# Crystals that contain phosphorus: calculated Debye temperature, minimum optical phonon frequency, heat capacity at 300 K and minimum direct gap

The table below lists the Debye temperature, minimum optical phonon frequency, heat capacity at 300 K and minimum direct gap of 11 crystals that contain phosphorus, all calculated with PBEsol in Quantum ESPRESSO 7.5.

| crystal | structure | elastic Debye temperature (K) | min. optical phonon at Γ (cm⁻¹) | isobaric heat capacity at 300 K (J/(K·mol of atoms)) | minimum direct gap (eV) |
|---|---|---|---|---|---|
| BP | wurtzite | 1066.49 | 209.6 | 14.70 | 2.69 |
| FeP2 | Pnnm | 796.44 | 209.8 | 20.05 | 0.69 |
| OsP4 | P2_1/c | 547.70 | 144.3 | 20.20 | 0.93 |
| RuP4 | P2_1/c | 624.22 | 185.9 | 20.26 | 0.78 |
| OsP2 | Pnnm | 558.26 | 155.4 | 20.73 | 1.12 |
| Al2GaP3 | I-4m2 | 490.01 | 106.8 | 21.05 | 1.72 |
| BPSe4 | I-4 | 250.66 | 71.1 | 21.54 | 1.48 |
| CdSiAsP | I2_12_12_1 | 330.06 | 52.0 | 22.13 | 1.10 |
| AlIn3P4 | P-43m | 328.92 | 63.1 | 22.18 | 1.17 |
| Ca2PCl | R-3m | 351.10 | 94.9 | 24.15 | 1.63 |
| Na3P | P6_3/mmc | 337.73 | 85.6 | 24.66 | 0.43 |

The heat capacity at 300 K ranges from 14.70 J/(K·mol of atoms) for BP up to 24.66 J/(K·mol of atoms) for Na3P. Broadly speaking, the crystals with a higher minimum optical phonon frequency are those with a lower heat capacity at 300 K, though the link is a tendency rather than a rule.

Na3P and CdSiAsP go against this tendency. Na3P has the higher minimum optical phonon frequency (85.6 cm⁻¹ against 52.0 cm⁻¹), yet its heat capacity at 300 K is higher: 24.66 J/(K·mol of atoms) against 22.13 J/(K·mol of atoms). The crystals BP and FeP2 have nearly the same minimum optical phonon frequency, 209.6 cm⁻¹ and 209.8 cm⁻¹, yet their heat capacity at 300 K differs clearly: 14.70 J/(K·mol of atoms) against 20.05 J/(K·mol of atoms).